The table below lists 10 crystals of space group R3m with their Grüneisen parameter, Debye temperature, volume per atom and bulk modulus. All values were calculated with PET-OMAD-S in UPET 0.3.1.

<table>
<tr><th>crystal</th><th>Grüneisen parameter at 300 K</th><th>elastic Debye temperature (K)</th><th>volume per atom (Å³)</th><th>bulk modulus (GPa)</th></tr>
<tr><td>AlN</td><td>0.8</td><td>901.54</td><td>10.487</td><td>195</td></tr>
<tr><td>AlBPN</td><td>0.8</td><td>850.85</td><td>11.408</td><td>166</td></tr>
<tr><td>GaBAs2</td><td>0.8</td><td>399.68</td><td>17.962</td><td>88</td></tr>
<tr><td>AlBAs2</td><td>0.7</td><td>427.46</td><td>18.167</td><td>85</td></tr>
<tr><td>Si7Ge</td><td>0.4</td><td>512.38</td><td>20.317</td><td>85</td></tr>
<tr><td>Al3GaAs3P</td><td>0.5</td><td>369.02</td><td>22.206</td><td>69</td></tr>
<tr><td>AlInP2</td><td>0.5</td><td>354.93</td><td>22.824</td><td>73</td></tr>
<tr><td>AlBSb2</td><td>0.5</td><td>311.77</td><td>23.144</td><td>65</td></tr>
<tr><td>Zn2TeS</td><td>1.0</td><td>258.08</td><td>23.485</td><td>58</td></tr>
<tr><td>GeTe</td><td>0.9</td><td>230.83</td><td>26.107</td><td>40</td></tr>
</table>

Crystals with a larger volume per atom tend to have a lower Debye temperature, though not in every case. Not every pair follows this. For Si7Ge the volume per atom is 20.317 Å³ and the Debye temperature is 512.38 K. For GaBAs2 they are 17.962 Å³ and 399.68 K. So the larger volume per atom here comes with the higher Debye temperature.